# Calculated density and volume per atom for crystals that contain cadmium

In the following table, 9 crystals that contain cadmium are compared by their density and volume per atom. These values come from calculations with SevenNet-0 in SevenNet. The column with the mean atomic mass follows from the formula alone and is not a calculated result.

\begin{tabular}{lrrr}
\hline
crystal & density (g/cm³) & volume per atom (Å³) & mean atomic mass (u) \\
\hline
MgZn2CdO4 (P1) & 4.894 & 14.1 & 41.4 \\
Cd2As2O7 (C2/m) & 5.057 & 14.5 & 44.2 \\
CdCu2GeO4 (I4mm) & 6.391 & 12.2 & 47.0 \\
Ga2Cd3O6 (R3m) & 6.251 & 13.8 & 52.1 \\
HfCdCu2O4 (I4mm) & 8.194 & 12.2 & 60.2 \\
Cd4TeSe3 (P-43m) & 5.370 & 31.5 & 101.8 \\
Mg2Cd3Te5 (R3m) & 4.779 & 35.6 & 102.4 \\
Zn2Cd3Te4Se (I-4m2) & 5.448 & 32.2 & 105.7 \\
CdCu2SnTe4 (I-42m) & 5.806 & 31.1 & 108.6 \\
\hline
\end{tabular}

The density and the volume per atom tend to move in opposite directions, so a higher density usually comes with a smaller volume per atom. Zn2Cd3Te4Se departs from this tendency: its density is higher than that of MgZn2CdO4 (5.448 g/cm³ against 4.894 g/cm³), yet its volume per atom is larger (32.2 Å³ against 14.1 Å³). For Zn2Cd3Te4Se the average atomic mass is 105.7 u, compared with 41.4 u for MgZn2CdO4. Because density equals the mean atomic mass divided by the volume per atom, this higher mass is why Zn2Cd3Te4Se is the denser crystal despite its larger volume per atom. HfCdCu2O4 has the highest density in the table (8.194 g/cm³), while the lowest density belongs to Mg2Cd3Te5 (4.779 g/cm³). The 3 crystals that contain copper have a mean density of 6.797 g/cm³, while the others have a mean density of 5.300 g/cm³.